Results for films with (11-20) faces: density of states near the Fermi level, mean nearest-neighbour distance and work function

The table lists the calculated density of states near the Fermi level, mean nearest-neighbour distance and work function of 12 films with (11-20) faces. All values were obtained with PBE in VASP.

```
crystal,crystal structure,film,DOS within 0.2 eV of the Fermi level (states/eV per atom),mean nearest-neighbour distance (Å),work function (eV)
Al3NiCu(11-20),P3m1,4.1 Å,0.489,2.450,4.616
CoPdO2(11-20),R-3m,4.3 Å,0.893,1.879,4.745
ZrHfC2(11-20),R-3m,8.3 Å,0.407,2.253,3.622
FeNi(11-20),R-3m,6.3 Å,1.077,2.435,4.228
TiNiSi4(11-20),R-3m,5.5 Å,0.595,2.349,4.656
TaN(11-20),–,"10 Å, Ta at the surface",0.432,2.174,4.432
MnCoS2(11-20),R-3m,5.3 Å,0.562,2.273,4.324
ZrNb2N3(11-20),–,"9 Å, Zr at the surface",0.539,2.181,3.628
MgPb(11-20),R-3m,8.9 Å,0.529,3.114,3.678
Sc4Zr2Al3(11-20),–,"7 Å, Zr at the surface",1.464,2.901,4.041
Sb(11-20),R-3m,4.4 Å,0.312,2.900,4.306
ScVC2(11-20),R-3m,4.6 Å,0.580,2.056,3.942
```

- The largest work function in the table is found for CoPdO2(11-20), at 4.745 eV, and the smallest for ZrHfC2(11-20), at 3.622 eV.
- When the crystals are compared by density of states near the Fermi level, no consistent trend in the work function is observed.
- When the crystals are divided according to whether they contain zirconium, the mean work function is 3.764 eV for the 3 that do and 4.325 eV for those that do not.